For 9 crystals of space group I-42d that contain selenium, the table gives the minimum direct gap, volume per atom and lattice parameter c as calculated with r2SCAN+D4 in the unnamed plane-wave code. Mean atomic masses are taken from the formulas, not from the calculations.

```
crystal  minimum direct gap (eV)  volume per atom (Å³)  c (Å)  mean atomic mass (u)
LiAlSe2                      3.5                  22.9  10.74                    48
LiGaSe2                      2.8                  23.0  10.80                    59
AlAgSe2                      1.8                  24.3  10.87                    73
Zn2SeS                       2.3                  20.8  11.00                    60
GaCuSe2                      0.6                  21.5  11.05                    73
Mg2SeS                       3.7                  24.2  11.55                    40
LiInSe2                      2.1                  26.0  11.70                    70
InAgSe2                      0.4                  27.7  11.82                    95
Cd2SeS                       1.3                  26.7  11.95                    84
```

Among these crystals, Cd2SeS has the largest lattice parameter c, at 11.95 Å, and LiAlSe2 the smallest lattice parameter c, at 10.74 Å. Crystals with a larger volume per atom tend to have a larger lattice parameter c. LiAlSe2 runs against this tendency: its volume per atom is larger than that of Zn2SeS (22.9 Å³ vs. 20.8 Å³), but its lattice parameter c is smaller (10.74 Å vs. 11.00 Å). Going down the group in LiAlSe2 10.74 Å, LiGaSe2 10.80 Å, LiInSe2 11.70 Å, with only one element replaced, the lattice parameter c increases throughout.